This table gathers 8 films with (100) faces that contain sulfur and gives the surface energy, ionisation energy, band gap and electron affinity of each, as r2SCAN predicts them in GPAW 26.7.0.

| crystal | crystal structure | film | surface energy (J/m²) | ionisation energy (eV) | band gap (eV) | electron affinity (eV) |
|---|---|---|---|---|---|---|
| TlS(100) | I4/mcm | 11.5 Å | 0.21 | 5.9 | 1.319 | 4.6 |
| SnPbTeS(100) | Pmmn | 8.7 Å | 0.20 | 4.3 | 0.662 | 3.6 |
| Zn2CdS3(100) | Cmc2_1 | 5.9 Å | 0.49 | 6.7 | 3.087 | 3.6 |
| BPS4(100) | I-4 | 7.9 Å | 0.63 | 5.8 | 2.250 | 3.5 |
| SrAgSF(100) | P4/nmm | 4.0 Å | 0.69 | 4.8 | 1.569 | 3.2 |
| RbKS3(100) | Cmc2_1 | 11.0 Å | 0.30 | 4.8 | 1.726 | 3.1 |
| ZrS2(100) | Pca2_1 | 12.8 Å | 1.02 | 4.4 | 1.477 | 3.0 |
| CaSO4(100) | Cmcm | 3.5 Å | 0.43 | 7.4 | 5.851 | 1.6 |

Where the band gap is larger, the ionisation energy tends to be higher too. Compare RbKS3(100) with TlS(100). The band gap is larger for RbKS3(100), 1.726 eV against 1.319 eV, and still the ionisation energy of RbKS3(100) is lower: 4.8 eV against 5.9 eV. Between SnPbTeS(100), at 0.662 eV, and CaSO4(100), at 5.851 eV, lie the band gaps of all the other crystals.